Elastic constant C44, elastic constant C11 and elastic constant C12: results for crystals of space group R-3m

Below are 18 crystals of space group R-3m with their elastic constant C44, elastic constant C11 and elastic constant C12. We computed them with PET-MAD-S 1.6, using UPET.

| crystal | C44 (GPa) | C11 (GPa) | C12 (GPa) |
|---|---|---|---|
| AlRuN2 | 180.84 | 307 | 271.59 |
| MoSn3S8 | 25.84 | 69 | 22.36 |
| SiGe5N8 | 158.29 | 530 | 127.31 |
| Zr7C3N4 | 167.07 | 409 | 112.90 |
| YGaN2 | 70.80 | 327 | 138.56 |
| CdAu4 | 19.78 | 121 | 97.20 |
| ZrAlN2 | 133.02 | 438 | 169.62 |
| HfNb3N4 | 163.64 | 365 | 153.81 |
| ZrHf4N5 | 177.30 | 388 | 120.08 |
| Zn3CdAu4 | 27.07 | 83 | 82.34 |
| Hf2Nb3N5 | 159.23 | 361 | 144.27 |
| Si3Pb3N8 | 102.25 | 357 | 117.06 |
| GeSn5N8 | 91.69 | 361 | 113.84 |
| BaSrI2F2 | 1.65 | 42 | 16.14 |
| Hf3Si3N8 | 143.72 | 477 | 145.20 |
| Zr2SeC | 105.12 | 266 | 74.25 |
| Ti2SiC | 109.50 | 272 | 74.81 |
| Ca4Li2ZnCd | 14.12 | 50 | 15.15 |

In elastic constant C12, Ca4Li2ZnCd sits at the bottom with 15.15 GPa. AlRuN2 sits at the top with 271.59 GPa. The elastic constant C12 and the elastic constant C11 mostly go together: a higher elastic constant C12 usually means a higher elastic constant C11. AlRuN2 and Zr7C3N4 break the trend. With 271.59 GPa, the elastic constant C12 of AlRuN2 is higher than the 112.90 GPa of Zr7C3N4. The elastic constant C11 of AlRuN2 is lower, though: 307 GPa against 409 GPa. Of the crystals, 11 contain nitrogen. Their mean elastic constant C12 is 146.75 GPa, against 54.61 GPa for the others.